Computed surface energy and mean nearest-neighbour distance of selected films with (110) faces

Listed here are the surface energy and mean nearest-neighbour distance of 8 films with (110) faces, as obtained from EAM calculations run in LAMMPS 22 Jul 2025.

```
crystal     crystal structure    film  surface energy (J/m²)  mean nearest-neighbour distance (Å)
NiCu2(110)               C2/m   7.4 Å                  2.566                                 2.48
Co2Cu(110)             I4/mmm   7.2 Å                  1.901                                 2.49
AlPt(110)              P4/mmm  11.4 Å                  1.352                                 2.68
TaMo4(110)               I4/m   9.9 Å                  2.442                                 2.72
AgAu5(110)               C2/m  10.9 Å                  1.181                                 2.74
TaW(110)            CsCl type  13.8 Å                  2.209                                 2.77
Zr2Cu(110)               C2/m  12.0 Å                  1.398                                 2.78
Ta8Au(110)             I4/mmm   6.8 Å                  2.135                                 2.83
```

No crystal in the table exceeds the mean nearest-neighbour distance of Ta8Au(110), which is 2.83 Å, and none falls below that of NiCu2(110), which is 2.48 Å. We see no clear connection between the surface energy and the mean nearest-neighbour distance of these crystals.